For 7 crystals with the rock-salt structure I give here the lattice parameter a and Debye temperature. The values come from my own calculations with LDA, run in VASP.

| crystal | a (Å) | elastic Debye temperature (K) |
|---|---|---|
| HfN | 4.46 | 525.7 |
| VN | 4.05 | 883.5 |
| LiF | 3.91 | 787.9 |
| TiC | 4.27 | 954.3 |
| ScSe | 5.35 | 373.6 |
| MgO | 4.16 | 958.5 |
| HgTe | 5.96 | 169.8 |

- A higher Debye temperature mostly goes with a smaller lattice parameter a in this table.
- TiC has a higher Debye temperature than LiF (954.3 K against 787.9 K), yet its lattice parameter a is larger: 4.27 Å against 3.91 Å.
- The Debye temperature ranges from 169.8 K for HgTe to 958.5 K for MgO.